For 9 crystals of four elements, we calculated bulk modulus and Young's modulus with PET-OMat-S, using UPET 0.3.1. The results are given in the following table. The results here do not indicate whether every crystal listed can be made. Several may exist only on paper.

| crystal | structure | bulk modulus (GPa) | Young's modulus (GPa) |
|---|---|---|---|
| Na3Li4AgSe4 | P-43m | 31.92 | 29 |
| SrEuMg4Sb4 | P2/m | 37.08 | 62 |
| Al3Ga3Sb4As2 | Pc | 50.24 | 76 |
| CoPt2IrSi8 | R3m | 152.77 | 86 |
| TiTa2VGe4 | P2/m | 142.37 | 112 |
| CoWPb2O6 | Fm-3m | 138.69 | 129 |
| ZrHfV2Si4 | Pm | 155.47 | 237 |
| Hf2Ti2VN5 | I4mm | 253.70 | 355 |
| Zr2Hf2C3N | R-3m | 230.45 | 402 |

The highest bulk modulus in the table belongs to Hf2Ti2VN5, at 253.70 GPa, and the lowest to Na3Li4AgSe4, at 31.92 GPa. When the crystals are compared pairwise, the one with the higher bulk modulus mostly has the higher Young's modulus too. An exception is found in CoPt2IrSi8 and CoWPb2O6. The bulk modulus is 152.77 GPa for CoPt2IrSi8 and 138.69 GPa for CoWPb2O6, so CoPt2IrSi8 has the higher bulk modulus, while its Young's modulus, 86 GPa, is lower than that of CoWPb2O6, 129 GPa.